Calculated minimum direct gaps for a set of crystals that contain calcium

For 8 crystals that contain calcium, the minimum direct gaps were computed with LDA in Quantum ESPRESSO. The table shows them. Before these calculations, the structures were relaxed with HSE06, a different method. The mean atomic mass in the table is not a calculated result. It follows from the formula.

```
crystal,minimum direct gap (eV),mean atomic mass (u)
CaHfN2 (P4/nmm),1.73,62
CaTaNO2 (P4mm),1.96,53
SrCaO2 (P-3m1),3.17,40
Ca2SnO4 (Pbam),2.87,38
SrCaF4 (P4/mmm),6.60,34
Ca2GeO4 (I4/mmm),3.78,31
CaF2 (fluorite),7.14,26
Ca2SiO4 (I4/mmm),4.98,25
```

On the whole, the mean atomic mass is lower where the minimum direct gap is larger. Not every pair follows the tendency. SrCaO2 has a larger minimum direct gap than Ca2SnO4 (3.17 eV against 2.87 eV), yet its mean atomic mass of 40 u is higher than the 38 u of Ca2SnO4. The minimum direct gap ranges from 1.73 eV for CaHfN2 to 7.14 eV for CaF2.